The maximum atomic spin moment and mean nearest-neighbour distance of crystals that contain dysprosium from calculation

For 14 crystals that contain dysprosium, the maximum atomic spin moment and mean nearest-neighbour distance were computed at the PBEsol level with the unnamed plane-wave code. The values are given in the table.

```
crystal	structure	max. spin moment of an atom (μB)	mean nearest-neighbour distance (Å)
ThDy	CsCl type	4.70	3.3760
LiDy4MnCd2	R-3m	4.61	3.0909
DyAl	CsCl type	4.73	3.0795
LiDy4Cd2Re	R-3m	4.76	2.9834
LiDy4Cd2Fe	R-3m	4.63	2.9796
DyAl2	cubic Laves	4.78	2.9130
DyZnTl	P6_3/mmc	4.67	2.8826
LiDySe2	R-3m	4.80	2.8000
DyNiSb	half-Heusler	4.80	2.7132
DyPt2Si2	P4/nmm	4.70	2.5534
DyMn2Si2	I4/mmm	4.76	2.4610
DyNi2Si2	I4/mmm	4.80	2.4269
DyCo2Si2	I4/mmm	4.79	2.3920
DyRh3C	Pm-3m	4.83	2.2304
```

The data showed a general tendency for the maximum atomic spin moment to be smaller where the mean nearest-neighbour distance was larger. One deviation concerned DyAl2 and DyPt2Si2. Although DyAl2 had the larger mean nearest-neighbour distance, with 2.9130 Å against 2.5534 Å, its maximum atomic spin moment (4.78 μB) was larger than that of DyPt2Si2 (4.70 μB). Grouping the crystals showed a mean maximum atomic spin moment of 4.67 μB for the 3 that contain cadmium, against 4.76 μB for all others.